Crystals of space group C2: mean nearest-neighbour distance and lattice parameter c

For each of 8 crystals of space group C2, the mean nearest-neighbour distance and lattice parameter c were calculated with WC in GPAW and entered in the table below.

| crystal | mean nearest-neighbour distance (Å) | c (Å) |
|---|---|---|
| Cd2Sn2AsP3 | 2.538 | 5.950 |
| AlInHgTe2S2 | 2.453 | 6.002 |
| ZrSi2O6 | 1.667 | 5.813 |
| Si2GeO6 | 1.648 | 5.526 |
| Li2Ga2SeS3 | 2.343 | 5.707 |
| GaPSe2S2 | 2.161 | 5.521 |
| Li2Ga2Se3S | 2.378 | 5.768 |
| Cd2Ge2AsP3 | 2.402 | 5.791 |

On the whole, the mean nearest-neighbour distance is larger where the lattice parameter c is larger. ZrSi2O6 and Li2Ga2SeS3 do not fit the pattern. With 5.813 Å, ZrSi2O6 has a larger lattice parameter c than Li2Ga2SeS3 with 5.707 Å, yet the mean nearest-neighbour distance of ZrSi2O6 (1.667 Å) is smaller than that of Li2Ga2SeS3 (2.343 Å). A mean lattice parameter c of 5.665 Å is found for the 3 crystals that contain selenium, and of 5.816 Å for the rest. AlInHgTe2S2 shows the largest lattice parameter c in the table (6.002 Å), GaPSe2S2 the smallest (5.521 Å). Si2GeO6 and GaPSe2S2 have almost the same lattice parameter c (5.526 Å and 5.521 Å) but a clearly different mean nearest-neighbour distance (1.648 Å and 2.161 Å). Whether all of these crystals can actually be made is not established by calculations of this kind, and some exist only as theoretical structures.